The table below gives the change in volume per atom and distance to the site's neighbours for 11 point defects in crystals that contain gold, all of them calculated with PBE in VASP.

```
crystal	crystal structure	defect	change in volume (%)	mean distance to neighbours (Å)
CrAuO2	R-3m	25% Zn	-1.539	2.1076
Au2PTe3I2	Pm	8.33% Se, −1% biaxial strain in the (001) plane	-0.828	2.5800
NaAu2	cubic Laves	6.25% Pt	-0.787	2.7542
CuAu2	P-3m1	Ni-doped, cell of 27 atoms	-0.338	2.7697
CuAu5Sn6	P-3m1	20% Pd	-2.587	2.8043
AuPd	P4/nmm	Cu-doped, cell of 32 atoms	-0.510	2.8043
KAuC2N2	R-3	Ba-doped, cell of 36 atoms	-0.609	2.8250
ZnAu	CsCl type	25% In	5.751	2.8481
Au2Pb	cubic Laves	Ag-doped, cell of 24 atoms	-0.015	2.8568
CuAu2Pd3Sn6	P-3m1	16.7% Ga	0.175	2.8688
AgAu	R-3m	12.5% Cd	0.850	2.9491
```

At 2.9491 Å, the distance to the site's neighbours of AgAu with 12.5% Cd is the largest in the table. The smallest distance to the site's neighbours, 2.1076 Å, belongs to CrAuO2 with 25% Zn. I observe a general tendency for the distance to the site's neighbours to be larger in crystals whose change in volume per atom is larger, with some exceptions. An exception is NaAu2 with 6.25% Pt: its change in volume per atom of -0.787 % is larger than that of CuAu5Sn6 with 20% Pd (-2.587 %), but its distance to the site's neighbours is smaller, 2.7542 Å compared with 2.8043 Å. A further exception is found for Ni-doped CuAu2 and Ba-doped KAuC2N2: Ni-doped CuAu2 has the larger change in volume per atom (-0.338 % against -0.609 %), yet its distance to the site's neighbours of 2.7697 Å is smaller than the 2.8250 Å of Ba-doped KAuC2N2.